Crystals of space group P3m1 that contain copper: density and mean nearest-neighbour distance

This table holds calculated density and mean nearest-neighbour distance for 13 crystals of space group P3m1 that contain copper. The calculations used PBE as implemented in Quantum ESPRESSO. The column of mean atomic mass comes from the chemical formula alone.

```
crystal    density (g/cm³)  mean atomic mass (u)  mean nearest-neighbour distance (Å)
LiCuCl2              2.884                 35.35                                2.355
Al3CoCu              4.754                 40.69                                2.432
NaCu4S3O             4.460                 43.26                                2.186
Cu2SeS               5.300                 59.53                                2.300
CuInS2               4.606                 60.62                                2.370
Ga3CoCu              7.595                 66.33                                2.440
GaCu                 7.630                 66.63                                2.595
AlCuAg2              8.000                 76.57                                2.662
InNiCu               8.923                 79.02                                2.555
InCu                 7.796                 89.18                                2.634
In3CoCu              8.306                 93.39                                2.650
CuSbTeSe             6.236                 97.97                                2.643
InCuAgPd3           10.474                100.92                                2.699
```

Range of the density: from 2.884 g/cm³ for LiCuCl2 to 10.474 g/cm³ for InCuAgPd3. Where the mean nearest-neighbour distance is larger, the density is usually higher too.

CuSbTeSe has a larger mean nearest-neighbour distance than InNiCu (2.643 Å against 2.555 Å). Its density is nevertheless lower: 6.236 g/cm³ against 8.923 g/cm³. Al3CoCu 4.754 g/cm³, Ga3CoCu 7.595 g/cm³, In3CoCu 8.306 g/cm³: one element replaced down the group, the density up at each step.